### Fermi velocity and density of states near the Fermi level of crystals that contain nickel

These 19 crystals that contain nickel are listed with their Fermi velocity and density of states near the Fermi level, which we calculated with RPBE in SIESTA. We used structures already relaxed with PBE and did not relax them again. The formula alone gives the mean atomic mass. It does not depend on the calculations.

| crystal | structure | mean Fermi velocity (×10⁵ m/s) | mean atomic mass (u) | DOS within 0.2 eV of the Fermi level (states/eV per atom) |
|---|---|---|---|---|
| NiIrW2 | Pmmm | 3.8 | 154.65 | 0.72 |
| NiAu2Pd | P4/mmm | 2.8 | 139.76 | 1.17 |
| NiAgW2 | Pmmm | 3.6 | 133.56 | 1.06 |
| CoNiW2 | Pmmm | 3.6 | 121.33 | 0.71 |
| TaCo2Ni | Pmm2 | 2.8 | 89.38 | 0.83 |
| MnNi2Sn | Heusler | 4.7 | 72.76 | 0.61 |
| Co2NiMo | Pmm2 | 2.4 | 68.13 | 1.19 |
| Ni2Cu | I4/mmm | 2.2 | 60.31 | 1.43 |
| FeCo2Ni | Pmm2 | 3.2 | 58.10 | 0.83 |
| MnCo2Ni | Pmm2 | 2.0 | 57.87 | 1.39 |
| FeCoNi | Imm2 | 2.6 | 57.82 | 1.10 |
| Fe2CoNi | Pmmm | 3.0 | 57.33 | 0.99 |
| Fe2CoNi | R3m | 2.5 | 57.33 | 1.09 |
| Ni2SeS | P-6m2 | 3.5 | 57.10 | 0.68 |
| NiS | rock salt | 6.5 | 45.38 | 0.72 |
| NiS | NiAs type | 3.2 | 45.38 | 0.68 |
| NiSi | zinc blende | 8.3 | 43.39 | 0.50 |
| NiSi | NiAs type | 7.1 | 43.39 | 0.45 |
| NiSi | CsCl type | 6.9 | 43.39 | 0.32 |

On the whole, the crystals with a higher density of states near the Fermi level are the ones with a lower Fermi velocity. NiIrW2 breaks this: its density of states near the Fermi level is higher than that of Ni2SeS, 0.72 states/eV per atom against 0.68 states/eV per atom, yet its Fermi velocity is higher, 3.8 ×10⁵ m/s against 3.5 ×10⁵ m/s. NiAgW2 and NiS (NiAs type) break the trend too: NiAgW2 has the higher density of states near the Fermi level, 1.06 states/eV per atom against 0.68 states/eV per atom, yet its Fermi velocity is higher, 3.6 ×10⁵ m/s against 3.2 ×10⁵ m/s. Looking at density of states near the Fermi level, the range runs from 0.32 states/eV per atom for NiSi (CsCl type) up to 1.43 states/eV per atom for Ni2Cu.